# Net spin moment per atom, mean nearest-neighbour distance and formation energy of crystals that contain iron

We list below the net spin moment per atom, mean nearest-neighbour distance and formation energy of 9 crystals that contain iron. None of these numbers is measured: all come from PBEsol calculations run in Quantum ESPRESSO.

```
crystal                    net moment per atom (μB)  mean nearest-neighbour distance (Å)  formation energy (eV/atom)
FeCo (P2/c)                                    2.17                               2.4120                      0.0175
FeCoPd (Pmm2)                                  1.65                               2.4773                      0.0022
BeFeCo2 (Heusler)                              1.15                               2.3338                     −0.1558
FeCo2NiB2 (Fmm2)                               0.71                               2.1033                     −0.2857
Fe3Si (Pm-3n)                                  1.58                               2.2905                     −0.3138
ScNbFeRu (P4mm)                                0.02                               2.6493                     −0.3334
FeCo2Si (Heusler)                              1.32                               2.4033                     −0.3804
InFeO3 (cubic perovskite)                      0.56                               2.0217                     −1.1139
SrFeCuO3 (Amm2)                                0.64                               2.0097                     −1.5331
```

The formation energy is highest for FeCo, at 0.0175 eV/atom, and lowest for SrFeCuO3, at −1.5331 eV/atom. If we compare two crystals, the one with the higher formation energy will in most cases also have the larger net spin moment per atom. One exception: BeFeCo2 has a higher formation energy than Fe3Si (−0.1558 eV/atom against −0.3138 eV/atom), while its net spin moment per atom is smaller (1.15 μB against 1.58 μB).